Below are 11 crystals of three elements with their mean nearest-neighbour distance and longitudinal speed of sound, each calculated with MACE-MPA-0 using MACE.

```
crystal	structure	mean nearest-neighbour distance (Å)	longitudinal speed of sound (km/s)
AuPdSn8	C222	2.8376	2.824
La2InCu	P4/mmm	3.2382	3.187
Zn2TeSe	P2	2.5714	4.010
Sr4SeS3	Pm-3m	3.0630	4.786
Ga2PN	Pmn2_1	2.0940	4.860
Nb3Co2Cu	P4/mmm	2.6903	5.051
Co8PdRu	P2/m	2.4750	5.884
ZrCrN2	R-3m	2.1457	7.242
TaNbC2	P4/nmm	2.2246	7.519
NbAlO4	P2_1	1.9266	7.766
ZnAl5O8	F-43m	1.8933	9.094
```

The table places ZnAl5O8 at the top in longitudinal speed of sound with 9.094 km/s and AuPdSn8 at the bottom with 2.824 km/s. As a rule, the longitudinal speed of sound is lower where the mean nearest-neighbour distance is larger, with some exceptions. Against the trend, the longitudinal speed of sound of Co8PdRu is higher than that of Ga2PN, 5.884 km/s against 4.860 km/s, although its mean nearest-neighbour distance is larger, 2.4750 Å against 2.0940 Å.